We calculated the minimum direct gaps of 10 crystals of three elements with HSE03, using VASP 6.6.1. The results are shown in the table below. The crystal structures used here were relaxed beforehand with a different method, r2SCAN. We should keep in mind that the mean atomic mass is not a calculated result. It is simply read off from the formula.

| crystal | structure | mean atomic mass (u) | minimum direct gap (eV) |
|---|---|---|---|
| CuBiF4 | R-3m | 58.1 | 2.486 |
| Mg5Te3Se2 | C2/m | 66.2 | 1.454 |
| BeSO4 | F-43m | 17.5 | 7.624 |
| LiAgCl2 | R-3m | 46.4 | 4.250 |
| CsMgCl3 | P6_3/mmc | 52.7 | 6.431 |
| ScCuTe2 | P3m1 | 90.9 | 1.351 |
| ZnCdTe2 | Pmn2_1 | 108.2 | 1.567 |
| Ga3AsN2 | Cmc2_1 | 52.0 | 2.179 |
| LaScO3 | P3m1 | 46.4 | 5.056 |
| ZnGeAs2 | I-42d | 72.0 | 0.879 |

The minimum direct gap spans a range from 0.879 eV for ZnGeAs2 up to 7.624 eV for BeSO4. These are the smallest and largest values in the table. As a rule, crystals with a larger minimum direct gap have a lower mean atomic mass, though the rule does not hold in every case. CsMgCl3 does not follow this pattern. Its minimum direct gap of 6.431 eV is larger than the 4.250 eV of LiAgCl2, yet its mean atomic mass, 52.7 u, is higher than that of LiAgCl2 (46.4 u). We find another exception in ZnCdTe2 and ZnGeAs2. Although the minimum direct gap is larger for ZnCdTe2 (1.567 eV) than for ZnGeAs2 (0.879 eV), the mean atomic mass of ZnCdTe2, 108.2 u, is higher than that of ZnGeAs2, which is 72.0 u. It helps to compare groups. Among the 3 crystals that contain tellurium, the minimum direct gap averages 1.457 eV, whereas the remaining crystals average 4.129 eV.